I calculated the mean nearest-neighbour distance and surface energy of 8 films with (11-20) faces with MACE-MPA-0, using MACE 0.3.16, and collect the results in the table below.

\begin{tabular}{lrrrr}
\hline
crystal & crystal structure & film & mean nearest-neighbour distance (Å) & surface energy (J/m²) \\
\hline
CoCu(11-20) & WC type & 4.9 Å & 2.39 & 1.83 \\
MgCdSe2(11-20) & P3m1 & 8.6 Å & 2.57 & 0.33 \\
LiCuSn2(11-20) & P-3m1 & 8.5 Å & 2.65 & 0.57 \\
CdSnP2(11-20) & R3m & 8.5 Å & 2.54 & 0.40 \\
TiAlO3(11-20) & R3c & 9.8 Å & 1.87 & 1.20 \\
Re(11-20) & hcp & 5.5 Å & 2.50 & 3.19 \\
TaNbCN(11-20) & P3m1 & 7.5 Å & 2.14 & 2.39 \\
Sn3Te2Se(11-20) & P-3m1 & 4.4 Å & 2.88 & 0.12 \\
\hline
\end{tabular}

Crystals with a higher surface energy tend to have a smaller mean nearest-neighbour distance, although the trend is not strict. The trend breaks down for Re(11-20) relative to TiAlO3(11-20). Its surface energy is higher, at 3.19 J/m² against 1.20 J/m², but its mean nearest-neighbour distance is larger, at 2.50 Å against 1.87 Å.